## Minimum direct gaps for crystals of three elements

Calculated values of minimum direct gaps are reported here for 12 crystals of three elements. They were obtained with Elk at the LDA level. All calculations used structures that had been relaxed beforehand with r2SCAN. Unlike the other columns, the mean atomic mass is obtained from the formula alone and not from the calculations.

| crystal | structure | minimum direct gap (eV) | mean atomic mass (u) |
|---|---|---|---|
| Li2ClF | P4/mmm | 6.183 | 17.08 |
| LaScO3 | P3m1 | 3.647 | 46.37 |
| KTaO3 | cubic perovskite | 2.676 | 53.61 |
| NbAlO4 | P-4m2 | 2.189 | 30.65 |
| Al3AsP2 | Imm2 | 1.480 | 36.30 |
| TiPtSn | half-Heusler | 1.468 | 120.55 |
| Al4AsP3 | I-42m | 1.415 | 34.47 |
| CsPbI3 | cubic perovskite | 1.313 | 144.16 |
| Ga2AsP | P3m1 | 0.675 | 61.34 |
| Ru4Si3Ge | R3 | 0.292 | 70.15 |
| Cd2TeSe | P-4m2 | 0.197 | 107.85 |
| Pb2SeS | P4/mmm | 0.193 | 131.36 |

- On the whole, the mean atomic mass tends to be lower where the minimum direct gap is larger.
- The trend does not hold for KTaO3 and Al4AsP3. The minimum direct gap is larger for KTaO3 (2.676 eV) than for Al4AsP3 (1.415 eV), but the mean atomic mass of KTaO3, 53.61 u, is higher than the 34.47 u of Al4AsP3.
- TiPtSn and Ga2AsP also run counter to the trend: although the minimum direct gap of TiPtSn is larger (1.468 eV compared with 0.675 eV), its mean atomic mass, at 120.55 u, is higher than that of Ga2AsP, at 61.34 u.